The numbers in this table are calculated, not measured: electron affinity and minimum direct gap for 11 films that contain oxygen, from LDA runs in VASP. All geometries had been relaxed with PBE before this step.

```
crystal,crystal structure,film,electron affinity (eV),minimum direct gap (eV)
Al2O3(100),C2/m,17.4 Å,3.060,4.3
ScTaO4(001),P2/c,7.7 Å,3.965,2.9
ScGaO3(001),C2/m,11.7 Å,4.583,2.4
TaSi2BiO8(100),I-4m2,10.3 Å,4.683,2.3
Zr3HfO8(001),Immm,10.4 Å,4.714,2.6
ZnO(10-10),wurtzite,5.7 Å,4.983,1.3
CdPdO2(110),Pmna,3.5 Å,5.311,0.7
HfSiO4(110),F-43m,8.8 Å,5.514,0.7
InHO2(110),Pmn2_1,13.6 Å,5.657,1.3
KAlMo2O8(10-10),P-3m1,9.7 Å,6.080,0.7
SiGeO4(010),Cmmm,9.3 Å,6.116,1.8
```

In most cases the crystal with the larger electron affinity has the smaller minimum direct gap. Not every pair follows it. For SiGeO4(010) the electron affinity is 6.116 eV and for CdPdO2(110) it is 5.311 eV, but the minimum direct gap of SiGeO4(010) (1.8 eV) is larger than that of CdPdO2(110) (0.7 eV).